In this section we compare 6 point defects in crystals that contain aluminium. With PBEsol in the unnamed code, we calculate their maximum gap near the Fermi level and distance to the site's neighbours, which the table lists.

| crystal | crystal structure | defect | max. gap near the Fermi level (eV) | mean distance to neighbours (Å) |
|---|---|---|---|---|
| GaAlN2 | P-4m2 | Zn-doped, cell of 32 atoms | 2.47 | 1.9995 |
| AlN | rock salt | 12.5% C | 3.62 | 2.0392 |
| ZnAlGaO4 | Imma | Sb-doped, cell of 28 atoms | 1.42 | 2.1668 |
| AlInP2 | P3m1 | Hg-doped, cell of 36 atoms | 1.45 | 2.5319 |
| Al5In3P8 | Cm | Se-doped, cell of 32 atoms | 1.21 | 2.5783 |
| AlAgS2 | P3m1 | 5.56% Te | 1.36 | 2.5945 |

The distance to the site's neighbours and the maximum gap near the Fermi level mostly move in opposite directions: a larger distance to the site's neighbours usually comes with a smaller maximum gap near the Fermi level. AlN with 12.5% C does not follow this trend. Its distance to the site's neighbours is larger than that of Zn-doped GaAlN2 (2.0392 Å against 1.9995 Å), but its maximum gap near the Fermi level is larger (3.62 eV against 2.47 eV). The largest maximum gap near the Fermi level we find is that of AlN with 12.5% C, 3.62 eV, and the smallest maximum gap near the Fermi level is that of Se-doped Al5In3P8, 1.21 eV.